## Crystals of two elements, refractive index, band gap, mean nearest-neighbour distance and maximum zone-centre phonon frequency without LO shift

For 10 crystals of two elements, we calculated the refractive index, band gap, mean nearest-neighbour distance and maximum zone-centre phonon frequency without LO shift with PBE, using the unnamed plane-wave code. The results are collected in the following table.

```
crystal	structure	long-wavelength refractive index	band gap (eV)	mean nearest-neighbour distance (Å)	max. phonon at Γ, no LO shift (cm⁻¹)
PbCl2	rutile	2.004	3.1	2.9228	224
Rb2Se	antifluorite	1.826	1.8	3.5148	92
KCl	rock salt	1.510	5.0	3.1908	125
AgCl	rock salt	2.233	0.9	2.8058	92
TiO2	C222_1	1.787	3.3	1.8173	980
GaF3	R-3c	1.525	4.7	1.9199	623
MgS	rock salt	2.327	2.8	2.6149	224
MgS	wurtzite	2.008	3.4	2.4651	327
RbBr	rock salt	1.568	4.2	3.5089	76
SiC	wurtzite	2.660	2.3	1.8931	815
```

In most cases, the crystal with the larger band gap has the lower refractive index. An exception: MgS (rock salt) has a band gap of 2.8 eV and Rb2Se one of 1.8 eV, so the band gap of MgS (rock salt) is larger. Even so, the refractive index of MgS (rock salt) (2.327) is higher than that of Rb2Se (1.826). The tendency also breaks down for SiC and AgCl. Although SiC has a larger band gap than AgCl, 2.3 eV versus 0.9 eV, its refractive index of 2.660 is higher than the 2.233 of AgCl. Looking at the refractive index column, the values range from 1.510 for KCl up to 2.660 for SiC. The band gaps here come from PBE, which usually gives values below the measured ones.